# Maximum zone-centre phonon frequency without LO shift and minimum optical phonon frequency for a set of crystals of 5 elements

Calculated maximum zone-centre phonon frequency without LO shift and minimum optical phonon frequency are tabulated for 11 crystals of 5 elements. Calculations were done with PET-OMAD-S in UPET.

| crystal | max. phonon at Γ, no LO shift (cm⁻¹) | min. optical phonon at Γ (cm⁻¹) |
|---|---|---|
| Sc2Al2Ga2InN7 (Imm2) | 716.5 | -161 |
| CrWMoTeS12 (P4) | 575.4 | -53 |
| Al2In2SbAs2P (C2) | 405.6 | 55 |
| CdHgSnSe2S2 (C2) | 327.4 | 41 |
| ZnCuAgSnS4 (I-4) | 325.8 | 54 |
| CuAgHgSnS4 (I-4) | 324.5 | 29 |
| Ca3Zn2CdSe3S3 (P31m) | 313.0 | 43 |
| CsKLaAgCl6 (F-43m) | 293.2 | -182 |
| Hg3Pb3TeSe2S3 (P31m) | 283.2 | 11 |
| ZnCd3Sn2Se5S (P3m1) | 263.4 | -31 |
| ScGe2Sb3Te4Se4 (Cm) | 242.8 | -85 |

The maximum zone-centre phonon frequency without LO shift and the minimum optical phonon frequency appear unrelated here. The 7 crystals that contain sulfur have a mean minimum optical phonon frequency of 13 cm⁻¹, the others a mean of -93 cm⁻¹. The highest minimum optical phonon frequency is found for Al2In2SbAs2P (55 cm⁻¹), the lowest for CsKLaAgCl6 (-182 cm⁻¹). Any frequency given as negative is imaginary. The presence of such a mode indicates that the structure is unstable in this form. These calculations do not establish that every crystal listed can be made. Some of them exist only on paper.